Effective hole mass and volume per atom of crystals that contain silicon

Listed here are 9 crystals that contain silicon together with their effective hole mass and volume per atom. The values come from LDA calculations run in GPAW.

| crystal | structure | hole mass (mₑ) | volume per atom (Å³) |
|---|---|---|---|
| SiGeSn2O8 | Immm | 1.32 | 10.079 |
| Sr2SiGeO6 | P4/mmm | 0.91 | 10.154 |
| GeSiC2 | P3m1 | 0.55 | 10.966 |
| Ge2SiN4 | P2_1/m | 1.41 | 11.595 |
| Zr3Si5C8 | P-4 | 0.68 | 12.065 |
| Ba4ZrHfSi4O16 | P4 | 2.71 | 14.629 |
| Si5Ge3 | Cm | 0.17 | 20.606 |
| SiSe2 | P3_221 | 0.72 | 23.831 |
| Ba3Si2 | P4_32_12 | 2.43 | 31.367 |

In this table, the volume per atom and the effective hole mass show no clear relation to each other. The largest effective hole mass in the table belongs to Ba4ZrHfSi4O16, at 2.71 mₑ, and the smallest to Si5Ge3, at 0.17 mₑ. The mean effective hole mass is 0.87 mₑ among the 5 crystals that contain germanium and 1.64 mₑ among those that do not.